# Crystals of space group I-4m2 that contain sulfur, band gaps

The table lists band gaps for 8 crystals of space group I-4m2 that contain sulfur, calculated with SCAN in VASP. The calculations use structures relaxed earlier with r2SCAN. Mean atomic mass is fixed by the formula and is not a calculated quantity.

```
crystal,mean atomic mass (u),band gap (eV)
Zn2CdS3,56.6,2.067
ZrHfS4,66.3,0.735
Mg5Te4S,66.4,2.733
Zn5TeSe2S2,67.7,1.555
HfSnS4,70.9,1.093
Cd5TeSe2S2,91.2,0.797
Hg5TeSe2S2,135.3,0.000
Pb5TeSe2S2,138.6,0.340
```

- Band gap ranges from 0.000 eV for Hg5TeSe2S2 to 2.733 eV for Mg5Te4S.
- Mean atomic mass and band gap tend to move in opposite directions: where mean atomic mass is higher, band gap is mostly smaller.
- Against the tendency: mean atomic mass 67.7 u for Zn5TeSe2S2 and 66.3 u for ZrHfS4, band gap 1.555 eV and 0.735 eV. The band gap of Zn5TeSe2S2 is thus larger despite its higher mean atomic mass.